Computed refractive index, lattice parameter a and band gap for a set of crystals of space group I4_1/a

This table gathers calculated values of the refractive index, lattice parameter a and band gap for 13 crystals of space group I4_1/a. All of them come from PBEsol calculations run in VASP.

```
crystal  long-wavelength refractive index  a (Å)  band gap (eV)
Li4AsH                              2.732  5.332           0.88
BaWS4                               2.474  6.388           1.41
ZrTiO4                              2.468  4.949           3.14
VInO4                               2.441  4.905           1.60
HfTiO4                              2.421  4.924           3.20
VAlO4                               2.385  4.523           1.84
ThGeO4                              2.113  5.143           4.09
TlTcO4                              2.075  5.726           2.20
LiIO4                               2.033  4.917           1.55
CaTeO4                              2.023  5.254           2.04
CaSeO4                              1.848  5.054           3.39
CaSO4                               1.734  4.843           6.09
LiYF4                               1.538  5.157           7.99
```

Across the table, crystals with a larger band gap mostly have a lower refractive index, although the link is not strict. The tendency does not hold for ZrTiO4 and LiIO4. Here the crystal with the larger band gap is ZrTiO4 (3.14 eV against 1.55 eV), but the refractive index of ZrTiO4 (2.468) is higher than that of LiIO4 (2.033). Among all entries, Li4AsH shows the highest refractive index and LiYF4 the lowest refractive index, with values of 2.732 and 1.538 respectively. The series CaSO4 1.734, CaSeO4 1.848, CaTeO4 2.023 differs in a single element that descends one group, and along it the refractive index goes up each time.